### Computed bulk modulus, shear modulus and transverse speed of sound across crystals with the Heusler structure

Each of the 11 crystals with the Heusler structure in the table was calculated with PBEsol in VASP 6.6.1, and the rows give the resulting bulk modulus, shear modulus and transverse speed of sound.

\begin{tabular}{lrrr}
\hline
crystal & bulk modulus (GPa) & shear modulus (GPa) & transverse speed of sound (km/s) \\
\hline
KNa2Bi & 18 & 12.14 & 1.7 \\
LaCdHg2 & 69 & 20.45 & 1.4 \\
MgScAg2 & 83 & 31.73 & 2.2 \\
LiMg2Pt & 76 & 37.36 & 2.4 \\
Sc2ZnPd & 103 & 41.39 & 2.6 \\
VCo2Sn & 197 & 70.08 & 2.8 \\
Ti2NbPt & 187 & 74.93 & 2.7 \\
LuTiRu2 & 183 & 76.49 & 2.6 \\
Ti2FeCo & 194 & 77.48 & 3.3 \\
GaFeCo2 & 216 & 97.54 & 3.3 \\
VGaFe2 & 248 & 133.28 & 3.9 \\
\hline
\end{tabular}

As a rule, where the bulk modulus is higher, the transverse speed of sound is higher too. The bulk modulus of LaCdHg2 is higher than that of KNa2Bi, 69 GPa compared with 18 GPa, and still its transverse speed of sound is lower: 1.4 km/s for LaCdHg2, 1.7 km/s for KNa2Bi. In the bulk modulus column, the top value is found for VGaFe2 and the bottom value for KNa2Bi, 248 GPa and 18 GPa respectively.